### Calculated maximum zone-centre phonon frequency without LO shift, density and volume per atom for crystals of space group Immm

The table lists maximum zone-centre phonon frequency without LO shift, density and volume per atom for 10 crystals of space group Immm, calculated at the PBE level with Quantum ESPRESSO. The mean atomic mass needs no calculation of the crystal and is derived from the formula alone.

```
crystal   mean atomic mass (u)  max. phonon at Γ, no LO shift (cm⁻¹)  density (g/cm³)  volume per atom (Å³)
Lu2InN3                  84.46                                   518            10.63                13.196
Na2PtO2                  54.61                                   529             6.40                14.162
Sr2PdO3                  54.94                                   599             5.88                15.511
Sc2InN3                  41.13                                   529             5.70                11.989
CsO                      74.45                                   788             4.51                27.426
Sc2AlN3                  26.49                                   607             4.16                10.574
RbO                      50.73                                   790             3.62                23.243
Cs3BrCl2                 91.59                                   106             3.29                46.186
NaO                      19.49                                   820             2.35                13.775
LiC                       9.48                                  1896             1.34                11.742
```

The mean atomic mass tends to run against the maximum zone-centre phonon frequency without LO shift: a higher maximum zone-centre phonon frequency without LO shift usually comes with a lower mean atomic mass. CsO and Sc2InN3 go against this tendency: CsO has the higher maximum zone-centre phonon frequency without LO shift (788 cm⁻¹ against 529 cm⁻¹), yet its mean atomic mass is higher (74.45 u against 41.13 u).